Table of maximum shift of a host atom and density of states near the Fermi level for point defects in crystals that contain ruthenium

The table below lists the maximum shift of a host atom and density of states near the Fermi level of 8 point defects in crystals that contain ruthenium, all calculated with PBEsol in VASP.

| crystal | crystal structure | defect | max. shift of a host atom (Å) | DOS within 0.4 eV of the Fermi level (states/eV per atom) |
|---|---|---|---|---|
| RuB2 | Pmmn | B vacancy, cell of 23 atoms | 0.10 | 0.208 |
| NbAl2Ru3 | Cmmm | Nb-on-Ru antisite (14-fold site), cell of 24 atoms | 0.20 | 0.375 |
| TiRu | CsCl type | Ti-on-Ru antisite, cell of 32 atoms | 0.03 | 0.475 |
| RuC2 | Pmmn | Ru vacancy, cell of 23 atoms | 0.36 | 0.482 |
| Ir3RuO8 | Immm | Ru-on-Ir antisite (site 2 of 2), cell of 24 atoms | 0.02 | 0.484 |
| RuO2 | P4_2/mnm | O vacancy, cell of 23 atoms | 0.04 | 0.702 |
| AlRu | R-3m | Ru vacancy, −1.5% biaxial strain in the (111) plane, cell of 31 atoms | 0.02 | 0.704 |
| IrRu | WC type | Ru-on-Ir antisite, cell of 36 atoms | 0.01 | 0.933 |

There is a tendency for a higher density of states near the Fermi level to go with a smaller maximum shift of a host atom. It is a tendency, not a strict rule. An example that does not fit is the Ru vacancy in RuC2, whose density of states near the Fermi level of 0.482 states/eV per atom is higher than the 0.208 states/eV per atom of the B vacancy in RuB2, while its maximum shift of a host atom, at 0.36 Å, is larger than the 0.10 Å of the B vacancy in RuB2.

Of the crystals in the table, the Ru vacancy in RuC2 has the largest maximum shift of a host atom (0.36 Å) and the Ru-on-Ir antisite in IrRu the smallest maximum shift of a host atom (0.01 Å). The Ti-on-Ru antisite in TiRu and the Ru vacancy in RuC2 have nearly the same density of states near the Fermi level (0.475 states/eV per atom and 0.482 states/eV per atom), but their maximum shift of a host atom differs clearly: 0.03 Å against 0.36 Å.